Computed electron affinity, mean nearest-neighbour distance and ionisation energy of selected films that contain selenium

We calculated the electron affinity, mean nearest-neighbour distance and ionisation energy of 16 films that contain selenium with PBEsol, using Quantum ESPRESSO 7.5. The results are summarized in the table.

```
crystal,crystal structure,film,electron affinity (eV),mean nearest-neighbour distance (Å),ionisation energy (eV)
Pb3SeS2(001),Immm,12.7 Å,3.6,2.791,4.5
Cd3HgTe3Se(11-20),R3m,11.3 Å,4.2,2.720,5.2
MgHg2SeS2(11-20),P3m1,8.4 Å,4.5,2.473,5.8
Pb4TeSe3(100),C2/m,21.4 Å,4.6,2.946,5.1
LaSeF(11-20),P6_3/mmc,4.2 Å,4.0,2.523,5.9
CdSe2O5(001),C2/c,10.4 Å,3.5,1.770,6.6
MgCdSe2(11-20),R3m,6.4 Å,3.9,2.545,5.8
SnPb4TeSe4(11-20),R3m,4.3 Å,3.4,2.808,4.7
Pb4TeSeS2(100),C2/m,21.1 Å,4.6,2.882,5.2
In2CdSe4(101),I-42m,10.4 Å,4.7,2.541,5.7
Zn2Cd2TeSe3(010),Cm,8.4 Å,4.0,2.484,5.6
Cd2HgSe2S(100),Imm2,8.5 Å,4.6,2.544,5.6
PdSeS(010),Pca2_1,11.4 Å,5.1,2.276,5.2
GaTlSe2(100),I4/mcm,4.0 Å,4.6,2.629,5.6
Pb4TeSe2S(100),I4/mmm,6.2 Å,3.3,2.799,4.3
Hg5SeS4(100),I-4m2,8.4 Å,4.8,2.492,5.4
```

Among these crystals, Pb4TeSe3(100) has the largest mean nearest-neighbour distance (2.946 Å) and CdSe2O5(001) the smallest (1.770 Å). In most cases, a crystal whose mean nearest-neighbour distance is larger has a lower ionisation energy. For MgCdSe2(11-20) and PdSeS(010), the relation is reversed. The mean nearest-neighbour distance of MgCdSe2(11-20) is larger (2.545 Å against 2.276 Å), but its ionisation energy is higher (5.8 eV against 5.2 eV).